**Computed band gaps for crystals of space group I-4**

Here we summarize PBEsol calculations in SIESTA 5.4.2 of the band gaps for 8 crystals of space group I-4. The structures used here come from an earlier relaxation with PBE. The column with the mean atomic mass needs no calculation, since it follows from the formula.

```
crystal     band gap (eV)  mean atomic mass (u)
Si5GeN8             3.424                 23.22
SiGe4SnN8           1.383                 39.24
MnGaCu2Se4          0.000                 70.95
GaPO4               4.652                 27.45
ZrHfSiGeO8          3.864                 41.54
ZrSi5N8             3.160                 24.55
ZrHfSi2O8           4.160                 37.82
TiSi5N8             2.633                 21.45
```

In this table, GaPO4 has the largest band gap, at 4.652 eV, and MnGaCu2Se4 the smallest, at 0.000 eV. Across the table, the band gap does not follow the mean atomic mass in any obvious way. The 3 crystals that contain oxygen have a mean band gap of 4.225 eV, and the others one of 2.120 eV.